Volume per atom, maximum atomic spin moment and density of crystals that contain chromium

Below are 12 crystals that contain chromium. The columns give their volume per atom, maximum atomic spin moment and density. These values come from PBEsol calculations in Quantum ESPRESSO 7.5. Mean atomic mass is taken from the formula. It is not part of the computed results.

| crystal | structure | volume per atom (Å³) | max. spin moment of an atom (μB) | density (g/cm³) | mean atomic mass (u) |
|---|---|---|---|---|---|
| Cr3Fe4 | C2/m | 11.0 | 2.09 | 8.21 | 54 |
| CrAgO2 | C2/m | 11.5 | 2.25 | 6.91 | 48 |
| ScCr2CuSe6 | R3 | 19.2 | 2.45 | 5.93 | 69 |
| MnCr2S4 | spinel | 17.7 | 3.89 | 3.85 | 41 |
| TiCrN2 | Fd-3m | 8.9 | 1.96 | 5.97 | 32 |
| CrAl2FeGe2 | P-4m2 | 14.5 | 1.72 | 5.86 | 51 |
| Ti2NbVCr2N6 | P-3m1 | 9.1 | 1.97 | 6.51 | 36 |
| NaCrO2 | C2/m | 10.0 | 2.31 | 4.43 | 27 |
| CrSb2 | Pnn2 | 22.0 | 2.44 | 7.45 | 99 |
| CrAlF5 | Immm | 11.9 | 3.03 | 3.47 | 25 |
| Rb2KCrF6 | Fm-3m | 16.9 | 2.35 | 3.69 | 38 |
| TaCrN2 | P4/mmm | 9.7 | 2.13 | 11.21 | 65 |

Of all crystals here, MnCr2S4 has the largest maximum atomic spin moment. Its value is 3.89 μB. The smallest maximum atomic spin moment is that of CrAl2FeGe2, at 1.72 μB. The volume per atom mostly grows with the maximum atomic spin moment. A few crystals may break this pattern. NaCrO2 and CrAl2FeGe2 go against this tendency. NaCrO2 has the larger maximum atomic spin moment, 2.31 μB against 1.72 μB. Yet its volume per atom is smaller, 10.0 Å³ against 14.5 Å³.